The table below lists the density of states near the Fermi level, density and mean nearest-neighbour distance of 11 crystals that contain strontium, all calculated with PBEsol in VASP.

| crystal | structure | DOS within 0.2 eV of the Fermi level (states/eV per atom) | density (g/cm³) | mean nearest-neighbour distance (Å) |
|---|---|---|---|---|
| SrTaP2Cl | Ima2 | 0.19 | 5.34 | 2.4996 |
| SrScFe4Ge4 | C2/m | 0.98 | 6.83 | 2.4477 |
| Sr2RuSnO6 | C2/m | 0.49 | 6.43 | 2.0933 |
| Sr2GaAsN4 | P4mm | 0.28 | 5.55 | 2.0486 |
| Sr2NbSnO6 | I4/m | 0.19 | 5.87 | 2.1283 |
| SrMnInO4 | I4mm | 0.31 | 6.24 | 2.0205 |
| SrNi2As2 | P4/nmm | 0.64 | 7.02 | 2.5590 |
| SrCu2Sb2 | P4/nmm | 0.31 | 6.97 | 2.7561 |
| SrCu2As2 | P-3m1 | 0.66 | 6.03 | 2.5228 |
| SrCrO2 | P4/mmm | 0.74 | 5.38 | 2.1063 |
| Sr5AlAg4 | P4/mmm | 0.82 | 5.20 | 3.3309 |

Next, look at density of states near the Fermi level against density. Here the values do not follow any clear pattern. The highest density belongs to SrNi2As2, at 7.02 g/cm³. At the other end sits Sr5AlAg4, whose density of 5.20 g/cm³ is the lowest in the table.